The table below lists 9 crystals of space group I-42m with their band gap, Debye temperature and density. All values were calculated with PBEsol in SIESTA. Bear in mind that some of these crystals exist only on paper, and calculations like these don't show which ones can be made.

```
crystal     band gap (eV)  elastic Debye temperature (K)  density (g/cm³)
GaTlCu2S4             0.0                         266.49             5.43
CdAg2SiS4             1.1                         225.25             4.61
Mg2AlAuTe4            1.2                         169.66             5.08
Mg2AlAgSe4            1.8                         213.93             4.05
SrLi2GeS4             1.9                         345.23             3.06
NaMg2AlSe4            2.4                         203.72             3.25
Li3VO4                4.0                         538.81             2.64
Li3NbO4               5.2                         450.03             3.21
Li3PO4                5.8                         624.33             2.46
```

Crystals with a higher density mostly have a smaller band gap. This does not hold for Mg2AlAuTe4 and CdAg2SiS4. The density of Mg2AlAuTe4 is higher (5.08 g/cm³ against 4.61 g/cm³), but its band gap of 1.2 eV is larger than the 1.1 eV of CdAg2SiS4. The 4 crystals that contain lithium have a mean density of 2.84 g/cm³, while the others average 4.48 g/cm³. NaMg2AlSe4 has a density of 3.25 g/cm³ and Li3NbO4 one of 3.21 g/cm³, nearly the same. The band gap, however, comes out as 2.4 eV for NaMg2AlSe4 and 5.2 eV for Li3NbO4. The highest density in the table belongs to GaTlCu2S4, with 5.43 g/cm³, and the lowest to Li3PO4, with 2.46 g/cm³.